Table of Debye temperature, volume per atom and Young's modulus for crystals of two elements

The following 15 crystals of two elements are shown with Debye temperature, volume per atom and Young's modulus. The calculations used MACE-MPA-0 and were run in MACE 0.3.16.

```
crystal    structure  elastic Debye temperature (K)  volume per atom (Å³)  Young's modulus (GPa)
SrB6           Pm-3m                            776                10.429                  229.2
NbC        rock salt                            708                11.408                  450.1
Fe4Ni           R-3m                            454                11.782                  199.9
AlCu3     Cu3Au type                            366                12.474                  125.2
Al5Co         P4/mmm                            439                14.744                  100.5
Ta3Pd          Pm-3n                            278                17.042                  195.3
AlAs       rock salt                            363                18.354                   99.1
LuAl3       P6_3/mmc                            294                18.692                   82.1
TaNb            R-3m                            283                18.713                  167.0
ThC        rock salt                            307                19.060                  167.9
MgAl            R-3m                            410                19.552                   62.8
ZnP2          Pna2_1                            372                20.004                   84.8
KAs2     cubic Laves                            244                24.222                   51.6
PaSb2         P4/nmm                            221                27.305                   99.7
SrBr2       fluorite                            147                34.333                   22.2
```

The volume per atom ranges from 10.429 Å³ for SrB6 to 34.333 Å³ for SrBr2. Most pairs of crystals follow one pattern. The one with the larger volume per atom has the lower Young's modulus. ThC and Al5Co go against this. The volume per atom of ThC is larger, 19.060 Å³ against 14.744 Å³. Yet its Young's modulus is higher, 167.9 GPa against 100.5 GPa.